Computed mean nearest-neighbour distance and surface energy for films with (100) faces that contain oxygen

The table below lists the mean nearest-neighbour distance and surface energy of 12 films with (100) faces that contain oxygen, calculated at the PET-OMat-S level with UPET 0.3.1.

| crystal | crystal structure | film | mean nearest-neighbour distance (Å) | surface energy (J/m²) |
|---|---|---|---|---|
| SiO2(100) | I4_1/amd | 5.3 Å | 1.692 | 1.2 |
| SiGeO4(100) | Pmn2_1 | 8.4 Å | 1.767 | 1.9 |
| Al2O3(100) | C2/m | 17.4 Å | 1.800 | 0.6 |
| ZrSiO4(100) | I-4m2 | 7.4 Å | 1.811 | 0.6 |
| WO3(100) | P4/ncc | 13.2 Å | 1.867 | 0.9 |
| ZrHfTi2O8(100) | I-4m2 | 6.8 Å | 1.869 | 0.7 |
| VO2(100) | P4_2/mnm | 9.2 Å | 1.870 | 1.0 |
| TaCrO4(100) | Cmmm | 9.8 Å | 1.932 | 2.0 |
| TaNO(100) | C2/m | 18.6 Å | 1.945 | 1.0 |
| ZrHfO4(100) | P2_1 | 10.1 Å | 2.065 | 1.7 |
| ZrO2(100) | P4_2/nmc | 5.4 Å | 2.066 | 1.6 |
| Sr2Ca2Bi2O(100) | Imm2 | 12.0 Å | 2.759 | 0.6 |

Within this table, the mean nearest-neighbour distance and the surface energy show no clear relation to each other.